Band gap and density of crystals of space group P3m1, calculated values

For 10 crystals of space group P3m1, we calculated the band gap and density with LDA, using CP2K. The results are given below. Mean atomic masses are obtained from the formula and are not results of the calculations.

```
crystal	band gap (eV)	mean atomic mass (u)	density (g/cm³)
HgPbTeS	0.0	142	7.462
AlIn7Te2Se3S3	0.0	89	5.308
Zn2Hg2SeS3	0.0	88	6.582
ZrSnSe4	0.2	88	5.902
ZnSnAsP	0.0	72	5.255
Mg3Te2Se	1.6	68	3.687
Ni3Si5Bi	0.0	58	6.596
Si3Ge5	0.3	56	4.447
Ga3AlN4	2.4	37	5.532
Sc2GaN3	2.6	34	4.299
```

The mean band gap is 0.0 eV among the 3 crystals that contain sulfur and 1.0 eV among the rest. A higher mean atomic mass is, in most cases, accompanied by a smaller band gap. Compared with Ni3Si5Bi, ZrSnSe4 has a higher mean atomic mass (88 u against 58 u) but a larger band gap (0.2 eV against 0.0 eV), contrary to the trend. Measured band gaps are usually larger than those calculated with LDA. Whether each of these crystals can be synthesised is not established by such calculations. Some of them exist only on paper.